Calculations with rev-vdW-DF2 in VASP provided the minimum direct gaps of the 9 crystals that contain hydrogen collected in the following table. Structural relaxation preceded these calculations and was performed with r2SCAN+D3(BJ). The mean atomic mass follows from the formula of each compound and is included for reference, not as a calculated result.

```
crystal        structure  mean atomic mass (u)  minimum direct gap (eV)
H5C9SClO             P-1                  11.6                      1.3
PdH12C12N2Cl4        P-1                  14.0                      1.2
PtH12C12N2Cl4        P-1                  16.8                      0.9
H7C14N2Cl            P-1                   9.9                      0.2
H9C14NO           P2_1/c                   8.3                      0.5
H7C14N2F             P-1                   9.3                      0.2
HC2               P2_1/c                   8.3                      2.5
NiH12C12N2Cl4        P-1                  12.4                      0.6
H5C9Cl               P-1                   9.9                      1.2
```

Within this table, the mean atomic mass and the minimum direct gap show no clear relation to each other. In the series NiH12C12N2Cl4 0.6 eV, PdH12C12N2Cl4 1.2 eV, PtH12C12N2Cl4 0.9 eV, a single element is replaced by the next one down its group of the periodic table, but the minimum direct gap neither rises nor falls consistently. A comparison of averages gives a mean minimum direct gap of 0.6 eV for the 6 crystals that contain nitrogen, against 1.7 eV for all other entries.